### Computed minimum direct gaps of crystals that contain zinc

This table covers 10 crystals that contain zinc. Their minimum direct gaps were obtained from calculations with PBE in GPAW 26.7.0. The geometries used here come from an earlier relaxation with PBEsol. The mean atomic mass is not a calculated result but follows directly from the chemical formula.

| crystal | minimum direct gap (eV) | mean atomic mass (u) |
|---|---|---|
| Zn3Sn2Te4Se (Cm) | 0.5 | 102.3 |
| TiZn2SnO6 (R3) | 2.8 | 39.3 |
| ZnIn2Te2Se2 (C2) | 0.7 | 101.2 |
| LiZnN (half-Heusler) | 0.7 | 28.8 |
| MgZnO2 (R3m) | 1.7 | 30.4 |
| SrZn2As2 (P-3m1) | 0.4 | 73.6 |
| Ca2ZnF6 (Immm) | 5.4 | 28.8 |
| ZnCdCu4Si2Se8 (Pm) | 0.5 | 70.0 |
| ZnAgPS4 (I-4) | 2.4 | 47.5 |
| Zn2Be2Te2SeS (P3m1) | 1.1 | 64.4 |

The minimum direct gap ranges from 0.4 eV for SrZn2As2 to 5.4 eV for Ca2ZnF6. On the whole, the minimum direct gap falls as the mean atomic mass rises, though the trend admits exceptions. Take ZnAgPS4 and LiZnN. The mean atomic mass of ZnAgPS4 is higher, 47.5 u against 28.8 u, but its minimum direct gap, 2.4 eV, is larger than that of LiZnN, 0.7 eV.